## Table of band gap and mean nearest-neighbour distance for single layers

Below are the band gap and mean nearest-neighbour distance of 9 single layers. These were computed, not measured. We used PBE+D4 as run in CP2K.

| crystal | band gap (eV) | mean nearest-neighbour distance (Å) |
|---|---|---|
| BN | 4.65 | 1.45 |
| AlGaCl6 | 3.88 | 2.34 |
| Ga2SeS | 2.26 | 2.41 |
| Al2SeS | 2.04 | 2.38 |
| In2SeS | 1.71 | 2.60 |
| InSe | 1.63 | 2.67 |
| InSbSe3 | 0.78 | 2.78 |
| Sb2Te3 | 0.76 | 3.04 |
| Bi2SbAsTe5Se | 0.59 | 2.96 |

We saw a tendency in the table. Where the mean nearest-neighbour distance was larger, the band gap was mostly smaller. Ga2SeS went against this. Its mean nearest-neighbour distance was larger than that of Al2SeS (2.41 Å against 2.38 Å). Yet its band gap was larger: 2.26 eV against 2.04 eV.